Crystals that contain tantalum: mean nearest-neighbour distance, density and formation energy

Here are mean nearest-neighbour distance, density and formation energy for 11 crystals that contain tantalum. None of these are measured. They were calculated with PET-OMat-S in UPET.

\begin{tabular}{lrrrr}
\hline
crystal & structure & mean nearest-neighbour distance (Å) & density (g/cm³) & formation energy (eV/atom) \\
\hline
Ti3Ta2VN6 & Amm2 & 2.127 & 9.02 & -1.40 \\
TaNbC & Pm & 2.193 & 11.20 & -0.57 \\
TaNb2C3 & I4/mmm & 2.235 & 9.81 & -0.57 \\
TaNbS5 & I4mm & 2.337 & 2.96 & -0.47 \\
TiTaSi4 & P2\_1/m & 2.517 & 6.42 & -0.44 \\
Ti2TaMoSi4 & Pmm2 & 2.621 & 6.68 & -0.38 \\
Ta2VP3 & P-6 & 2.419 & 8.20 & -0.28 \\
TiTa2NbCo8 & P3m1 & 2.483 & 10.76 & -0.23 \\
TaRu2 & cubic Laves & 2.695 & 13.60 & -0.05 \\
Ta3Nb & Fm-3m & 2.874 & 14.44 & 0.01 \\
YHf2Ta & Pmm2 & 3.045 & 11.30 & 0.23 \\
\hline
\end{tabular}

Sort the crystals by mean nearest-neighbour distance. The formation energy then mostly rises along the list. So a larger mean nearest-neighbour distance tends to go with a higher formation energy. Compare TiTaSi4 with Ta2VP3. TiTaSi4 has the larger mean nearest-neighbour distance: 2.517 Å against 2.419 Å. Its formation energy is lower, though: -0.44 eV/atom against -0.28 eV/atom. YHf2Ta has the highest formation energy, at 0.23 eV/atom. Ti3Ta2VN6 has the lowest, at -1.40 eV/atom. For the 4 crystals that contain titanium, the mean formation energy comes to -0.61 eV/atom. For all other crystals, it comes to -0.24 eV/atom.